The table lists the formation energy and band gap of 10 crystals of two elements, calculated with HSE06 in VASP 6.6.1. The mean atomic mass is not a calculated result but follows from the formula.

\begin{tabular}{lrrrr}
\hline
crystal & structure & formation energy (eV/atom) & mean atomic mass (u) & band gap (eV) \\
\hline
Mg3N2 & R-3c & -0.770 & 20.2 & 2.4 \\
Mg3N2 & P6\_3/mmc & -0.759 & 20.2 & 2.5 \\
MgS & P3m1 & -1.548 & 28.2 & 4.5 \\
SrO2 & Cmcm & -1.938 & 39.9 & 4.5 \\
GeS2 & P4\_12\_12 & -0.305 & 45.6 & 3.0 \\
SnO2 & P6\_222 & -1.321 & 50.2 & 3.8 \\
AlAs & NiAs type & -0.333 & 51.0 & 0.0 \\
AlPt & CsCl type & -1.103 & 111.0 & 0.0 \\
HgTe & P6\_422 & -0.169 & 164.1 & 0.0 \\
Au3Rh & Cu3Au type & 0.188 & 173.5 & 0.0 \\
\hline
\end{tabular}

The formation energy and the band gap tend to move in opposite directions: a higher formation energy usually goes with a smaller band gap. GeS2 departs from this pattern relative to AlPt. Its formation energy is higher, -0.305 eV/atom against -1.103 eV/atom, while its band gap is larger, 3.0 eV against 0.0 eV.